**Maximum atomic spin moment and maximum shift of a host atom, calculated for tellurium vacancies in crystals that contain tellurium**

Calculated with rev-vdW-DF2 in VASP, the maximum atomic spin moment and maximum shift of a host atom of 6 tellurium vacancies in crystals that contain tellurium are listed here.

| crystal | crystal structure | defect | max. spin moment of an atom (μB) | max. shift of a host atom (Å) |
|---|---|---|---|---|
| MnBi2Te4 | R-3m | Te vacancy (3-fold site), +3% biaxial strain in the (0001) plane, cell of 27 atoms | 4.2 | 0.425 |
| CrMoTe4 | P-6m2 | Te vacancy (next to 3 Cr), cell of 23 atoms | 2.5 | 1.627 |
| CrTe2 | P-3m1 | Te vacancy, cell of 26 atoms | 2.8 | 0.178 |
| WMo3Te8 | P-6m2 | Te vacancy (site 3 of 4), cell of 35 atoms | 0.6 | 1.757 |
| CrTeSe | P3m1 | Te vacancy, cell of 26 atoms | 2.6 | 0.178 |
| VFeTe4 | P-6m2 | Te vacancy (next to 3 Fe), cell of 23 atoms | 1.4 | 1.506 |

As a rule, though not in every case, the crystals with a larger maximum atomic spin moment have a smaller maximum shift of a host atom. An exception is the Te vacancy in MnBi2Te4. Its maximum atomic spin moment, 4.2 μB, is larger than that of the Te vacancy in CrTeSe, 2.6 μB, but its maximum shift of a host atom, 0.425 Å, is larger than the 0.178 Å of the Te vacancy in CrTeSe.